This table lists 9 crystals of space group Pmmn that contain tin. For each one it gives the lattice parameter a and lattice parameter b. All values were calculated with PET-OMAD-S in UPET. Calculations like these do not show if all these crystals can be made. Some of them exist only on paper.

```
crystal,a (Å),b (Å)
Ag3Sn,4.751,5.9169
Ag2PdSn,4.671,5.6181
Cu2AuSn,4.314,5.7766
SnPbTeS,4.282,6.1125
Cu3Sn,4.256,5.4326
Ni3Sn,4.210,5.2579
CdSnSbI,4.184,4.2705
CdSnSbBr,4.110,4.2571
CdSnSbCl,4.071,4.2256
```

Which crystal has the largest lattice parameter a? That's Ag3Sn, at 4.751 Å. The smallest belongs to CdSnSbCl, at 4.071 Å. Now compare the lattice parameter b with the lattice parameter a. A larger lattice parameter b mostly comes with a larger lattice parameter a.

Here's an exception. The lattice parameter b of SnPbTeS, 6.1125 Å, is larger than the 5.6181 Å of Ag2PdSn. Even so, the lattice parameter a of SnPbTeS is smaller: 4.282 Å, where Ag2PdSn has 4.671 Å. Follow one element down its group: CdSnSbCl 4.071 Å, CdSnSbBr 4.110 Å, CdSnSbI 4.184 Å. The lattice parameter a increases at every step. Split the table. The 3 crystals that contain cadmium have a mean lattice parameter a of 4.122 Å. The others have 4.414 Å.